## Crystals that contain magnesium: Debye temperature and volume per atom

This table gives calculated Debye temperature and volume per atom for 10 crystals that contain magnesium. The calculations used PET-OMAD-S and were run in UPET. Unlike the other columns, the mean atomic mass needs no calculation. The formula gives it.

| crystal | elastic Debye temperature (K) | mean atomic mass (u) | volume per atom (Å³) |
|---|---|---|---|
| MgNiO3 (R-3) | 690.1 | 26.2 | 9.3 |
| Mg4SiSn3N8 (R3m) | 515.9 | 37.1 | 13.2 |
| Mg2SeS (P4/mmm) | 452.2 | 39.9 | 18.8 |
| MgAl3InCdS8 (R3m) | 365.1 | 42.1 | 19.8 |
| Mg3Zn3TeS5 (P3m1) | 289.9 | 46.4 | 22.3 |
| Mg6Se5S (P-62m) | 359.9 | 47.7 | 19.8 |
| Mg3Zn4HgS8 (R3m) | 294.5 | 49.5 | 21.1 |
| Mg4Te2SeS (P1) | 213.5 | 57.9 | 28.5 |
| Y3Mg2In (P-3m1) | 237.6 | 71.7 | 26.0 |
| MgZnAu2Pt8 (Cm) | 231.5 | 170.4 | 15.3 |

The Debye temperature is highest for MgNiO3 (690.1 K) and lowest for Mg4Te2SeS (213.5 K). Where the Debye temperature is higher, the mean atomic mass is usually lower. Mg6Se5S and Mg3Zn3TeS5 are an exception. Mg6Se5S has a higher Debye temperature than Mg3Zn3TeS5 (359.9 K and 289.9 K), but a higher mean atomic mass (47.7 u and 46.4 u).